Calculated effective electron mass and volume per atom of crystals of four elements

For 17 crystals of four elements, the effective electron mass and volume per atom were calculated with PBEsol, using VASP 6.6.1. The values are collected below. The column for mean atomic mass is taken from the formula alone.

| crystal | electron mass (mₑ) | volume per atom (Å³) | mean atomic mass (u) |
|---|---|---|---|
| TaNb3Ru4Sb4 (P-43m) | 0.280 | 19.125 | 112.58 |
| MgZn2CdTe4 (Cm) | 0.097 | 30.832 | 97.23 |
| ScSnSe2I (I-4m2) | 0.188 | 32.514 | 89.70 |
| Zn2SiSnAs4 (I-4) | 0.037 | 23.174 | 72.16 |
| Ga4As2BrCl (Pm) | 0.423 | 27.032 | 68.01 |
| ZnHgSiS4 (I-4) | 0.244 | 21.171 | 60.33 |
| SrTaSbO6 (F-43m) | 0.368 | 13.572 | 54.04 |
| ScGaIn2N4 (C2/m) | 0.132 | 11.495 | 50.04 |
| AlGaIn2N4 (I-4) | 0.118 | 12.987 | 47.80 |
| TaNbO4F2 (Pmmm) | 0.566 | 15.123 | 46.98 |
| ScInCu2O4 (R-3m) | 0.487 | 13.133 | 43.86 |
| LaYSc2O6 (Pmn2_1) | 1.753 | 12.620 | 41.37 |
| LiNb2AgO6 (R32) | 0.588 | 11.316 | 39.66 |
| Al2Ga3InN6 (P31m) | 0.203 | 11.632 | 38.50 |
| Li2TaCo3O8 (R-3m) | 1.865 | 9.520 | 35.69 |
| GaInB2N4 (Cm) | 0.311 | 9.291 | 32.77 |
| Na6AlGaF12 (R-3m) | 0.577 | 12.899 | 23.13 |

The volume per atom is largest for ScSnSe2I (32.514 Å³) and smallest for GaInB2N4 (9.291 Å³). Crystals with a larger volume per atom mostly have a higher mean atomic mass as well, though not in every case. Na6AlGaF12 and LiNb2AgO6 go the other way. Although the volume per atom of Na6AlGaF12 is larger (12.899 Å³ versus 11.316 Å³), its mean atomic mass of 23.13 u is lower than the 39.66 u found for LiNb2AgO6. The mean volume per atom is 25.059 Å³ for the 3 crystals that contain zinc and 15.161 Å³ for those that do not.